This table covers 17 films with (10-10) faces. The columns give work function and density of states near the Fermi level, calculated with PBE in SIESTA. These calculations start from structures relaxed with another method, PBEsol.

| crystal | crystal structure | film | work function (eV) | DOS within 0.2 eV of the Fermi level (states/eV per atom) |
|---|---|---|---|---|
| LiTlGe(10-10) | P6_3mc | 11.7 Å | 3.9 | 0.23 |
| LiC6(10-10) | P6/mmm | 7.5 Å | 5.5 | 0.30 |
| HfN(10-10) | NiAs type | 8.1 Å | 3.1 | 0.33 |
| Co2NiSi6(10-10) | P-3m1 | 13.1 Å | 4.7 | 0.37 |
| ZrVC2(10-10) | R-3m | 3.6 Å | 3.1 | 0.38 |
| ZrN(10-10) | NiAs type | 5.5 Å | 2.7 | 0.39 |
| Zr2AlC(10-10) | P6_3/mmc | 14.2 Å | 3.1 | 0.51 |
| MoN(10-10) | P6_3/mmc | 12.3 Å | 4.5 | 0.52 |
| MnCrTe2(10-10) | P-3m1 | 14.2 Å | 4.4 | 0.55 |
| InNi(10-10) | P6/mmm | 16.5 Å | 3.9 | 0.62 |
| Ti2CO(10-10) | R-3m | 3.5 Å | 2.7 | 0.63 |
| TiWGe(10-10) | P-62m | 18.2 Å | 3.9 | 0.77 |
| TiS(10-10) | NiAs type | 11.1 Å | 3.7 | 0.81 |
| V2C(10-10) | CdI2 type | 9.9 Å | 2.8 | 0.83 |
| ScAgGe(10-10) | P-62m | 3.9 Å | 3.8 | 1.02 |
| IrRu(10-10) | P-3m1 | 4.7 Å | 4.9 | 1.06 |
| ZrRu2(10-10) | P6_3/mmc | 13.3 Å | 3.3 | 1.30 |

In this table, the density of states near the Fermi level does not follow the work function in any clear way. The crystals that contain zirconium number 4. Their work function is 3.0 eV on average, against 4.0 eV for the others.